### Minimum direct gaps in a set of crystals of three elements

The table below lists minimum direct gaps for 12 crystals of three elements, calculated with G0W0@PBE in VASP 6.6.1. The crystal structures had been relaxed with PBEsol before these calculations. The mean atomic mass needs no calculation, since it follows from the formula of each crystal.

```
crystal,structure,mean atomic mass (u),minimum direct gap (eV)
SrCa2F6,P-3m1,31,10.581
AlB2N3,Imm2,15,4.809
YNbO4,P2_1,41,4.242
MgZnO2,Pmm2,30,4.056
Ca3PCl3,Pm-3m,37,3.446
Ca2PI,P3m1,60,3.386
Ca2AsI,P3m1,70,3.039
Ca4Te3Se,Pm-3m,78,2.832
Al2AsP,P-4m2,40,2.094
Al4As3P,Pmm2,45,2.042
ZnPbTe2,P-4m2,132,1.748
GaInP2,R3m,62,1.463
```

Broadly, a higher mean atomic mass comes with a smaller minimum direct gap in this table, although the pattern is not strict. Ca2PI and Al2AsP go against this tendency. Ca2PI has the higher mean atomic mass (60 u against 40 u), yet its minimum direct gap is larger (3.386 eV against 2.094 eV). The minimum direct gap is largest for SrCa2F6, with 10.581 eV, and smallest for GaInP2, with 1.463 eV.